The table lists the formation energy and mean nearest-neighbour distance of 11 crystals of space group C2/m, calculated with BEEF-vdW in VASP.

| crystal | formation energy (eV/atom) | mean nearest-neighbour distance (Å) |
|---|---|---|
| Y2Si2O7 | −3.32 | 1.7549 |
| NbGaO4 | −2.38 | 1.8960 |
| Y2Si2S7 | −1.24 | 2.2329 |
| VP2 | −0.59 | 2.3739 |
| Zn6SeS5 | −0.52 | 2.5271 |
| MoP2 | −0.46 | 2.3978 |
| Zn6Se5S | −0.42 | 2.6306 |
| Al4CuRu | −0.37 | 2.6196 |
| WP2 | −0.33 | 2.3932 |
| Al4NiCu | −0.21 | 2.6329 |
| Ni2Pt2W | −0.20 | 2.6244 |

Ranked by formation energy, the crystals largely follow the same ranking in mean nearest-neighbour distance, but the match is not exact. Compare WP2 and Zn6SeS5: the formation energy is −0.33 eV/atom for WP2 and −0.52 eV/atom for Zn6SeS5, so WP2 has the higher formation energy. Its mean nearest-neighbour distance is nevertheless smaller, at 2.3932 Å against 2.5271 Å. The largest and smallest values of mean nearest-neighbour distance are found for Al4NiCu (2.6329 Å) and Y2Si2O7 (1.7549 Å) respectively.